The 10 elemental crystals considered here were each calculated with PBE+D3(BJ), using VASP 6.6.1, and their Fermi velocity and product of resistivity and mean free path are collected in the table.

| crystal | structure | mean Fermi velocity (×10⁵ m/s) | resistivity × mean free path (×10⁻¹⁶ Ω m²) |
|---|---|---|---|
| K | bcc | 8.38 | 21.304 |
| Ca | fcc | 3.58 | 11.977 |
| Tl | bcc | 12.46 | 9.361 |
| Ag | fcc | 14.19 | 8.384 |
| Sn | I4_1/amd | 12.79 | 8.293 |
| Tl | fcc | 10.62 | 7.988 |
| Sn | hcp | 12.62 | 6.848 |
| Cu | fcc | 11.04 | 6.539 |
| Sn | fcc | 15.03 | 6.245 |
| Sn | bcc | 14.91 | 5.689 |

The Fermi velocity ranges from 3.58 ×10⁵ m/s for Ca to 15.03 ×10⁵ m/s for Sn (fcc). For most pairs of crystals in the table, the one with the higher Fermi velocity has the smaller product of resistivity and mean free path. One departure from the trend concerns Ag and Cu. With 14.19 ×10⁵ m/s against 11.04 ×10⁵ m/s, Ag has the higher Fermi velocity, but its product of resistivity and mean free path (8.384 ×10⁻¹⁶ Ω m²) is larger than that of Cu (6.539 ×10⁻¹⁶ Ω m²). Averaged over the 4 crystals that contain tin, the Fermi velocity is 13.84 ×10⁵ m/s. The remaining crystals average 10.04 ×10⁵ m/s.